Table of band gap, density, mean nearest-neighbour distance and maximum zone-centre phonon frequency without LO shift for crystals that contain thallium

We calculated the band gap, density, mean nearest-neighbour distance and maximum zone-centre phonon frequency without LO shift of 14 crystals that contain thallium with PBE in GPAW. The table reports the results.

```
crystal	structure	band gap (eV)	density (g/cm³)	mean nearest-neighbour distance (Å)	max. phonon at Γ, no LO shift (cm⁻¹)
TlSnF3	cubic perovskite	0.62	6.06	2.55	103
CsTlBrCl	P4mm	2.94	4.36	3.21	109
KTl2Bi	Heusler	0.00	8.05	3.53	114
TlSbTe2	R-3m	0.16	7.00	3.19	129
TlCdCl3	cubic perovskite	1.82	4.89	2.84	232
Na2Tl2PBr	P4mm	0.26	5.18	2.91	236
Li2MgTl	Heusler	0.00	5.20	2.93	306
Tl2PdCl4	P4/mmm	1.04	4.82	2.62	307
Li2AlTl	Heusler	0.00	5.57	2.87	311
AlTlAsP	R3m	0.00	5.44	2.52	355
Al2TlP3	I-4m2	1.07	4.22	2.43	413
NbTlC2	P6_3mc	0.28	8.08	2.09	758
AlTlH4	C2/c	1.15	5.44	1.85	1725
AlTlH4	I4/mcm	0.00	5.37	1.91	1812
```

The maximum zone-centre phonon frequency without LO shift is highest for AlTlH4 (I4/mcm) (1812 cm⁻¹). It is lowest for TlSnF3 (103 cm⁻¹). On the whole, the crystals with the higher maximum zone-centre phonon frequency without LO shift are those with the smaller mean nearest-neighbour distance. Compare Li2MgTl with TlSnF3. The maximum zone-centre phonon frequency without LO shift is 306 cm⁻¹ for Li2MgTl and 103 cm⁻¹ for TlSnF3. The mean nearest-neighbour distance, however, is 2.93 Å for Li2MgTl and 2.55 Å for TlSnF3, so it is larger for Li2MgTl. The 5 crystals that contain aluminium have a mean maximum zone-centre phonon frequency without LO shift of 923 cm⁻¹. The others average 255 cm⁻¹.

With PBE, calculated band gaps usually fall below the measured values.